### Crystals that contain aluminium: net spin moments per atom

10 crystals that contain aluminium. Columns: net spin moments per atom. Values calculated with TPSS, run in VASP 6.6.1. Input structures: relaxed with PBE. Note on mean atomic mass: derived from the formula only.

```
crystal     structure  net moment per atom (μB)  mean atomic mass (u)
La2AlRuO6      P4/mmm                      0.10                  50.2
Y2AlFeO6        Fm-3m                      0.10                  35.7
Sc2AlFeO6       Fm-3m                      0.10                  26.9
Al5Co4Ni         P4/m                      0.15                  42.9
RbAlCuN2        P-4m2                      0.17                  40.8
VAlSb          P3_112                      0.19                  66.6
Al3Co2Ni        P-3m1                      0.22                  42.9
V3Al3Bi2Sb         C2                      0.26                  85.9
VAlBi          P3_112                      0.30                  95.6
AlFeBi2O6       Fm-3m                      0.36                  59.7
```

Mean net spin moment per atom: 0.31 μB for the 3 crystals that contain bismuth, 0.15 μB for the others. In most rows a higher mean atomic mass goes with a larger net spin moment per atom. Counterexample: mean atomic mass of La2AlRuO6 is higher than that of RbAlCuN2 (50.2 u, 40.8 u), yet the net spin moment per atom of La2AlRuO6 is smaller (0.10 μB, 0.17 μB).